Every value in the table below is a calculated one: Quantum ESPRESSO 7.5 was used with PBEsol to obtain the shear modulus, maximum zone-centre phonon frequency without LO shift and Grüneisen parameter of 9 crystals with the Heusler structure.

| crystal | shear modulus (GPa) | max. phonon at Γ, no LO shift (cm⁻¹) | Grüneisen parameter at 300 K |
|---|---|---|---|
| TiInAu2 | 24.72 | 149.42 | 2.739 |
| ScPd2Sn | 36.05 | 211.16 | 2.710 |
| TiAlAu2 | 30.33 | 226.56 | 2.599 |
| HfZnAu2 | 22.56 | 129.12 | 2.324 |
| YAg2Sn | 19.58 | 158.63 | 2.310 |
| Al2CuRh | 54.65 | 312.54 | 2.255 |
| LiIn2Pd | 32.41 | 315.50 | 2.110 |
| LiGa2Pd | 33.61 | 359.57 | 2.043 |
| LiAl2Pd | 61.04 | 433.92 | 1.746 |

The shear modulus is highest for LiAl2Pd (61.04 GPa) and lowest for YAg2Sn (19.58 GPa). If you sort the table by maximum zone-centre phonon frequency without LO shift, you will find that a higher maximum zone-centre phonon frequency without LO shift generally means a higher shear modulus. One exception is worth pointing out: LiIn2Pd has a higher maximum zone-centre phonon frequency without LO shift than ScPd2Sn (315.50 cm⁻¹ against 211.16 cm⁻¹), but its shear modulus is lower, 32.41 GPa compared with 36.05 GPa. It helps to split the table in two. Of the crystals, 3 contain aluminium, and their mean shear modulus is 48.67 GPa, whereas the other crystals have a mean of 28.15 GPa.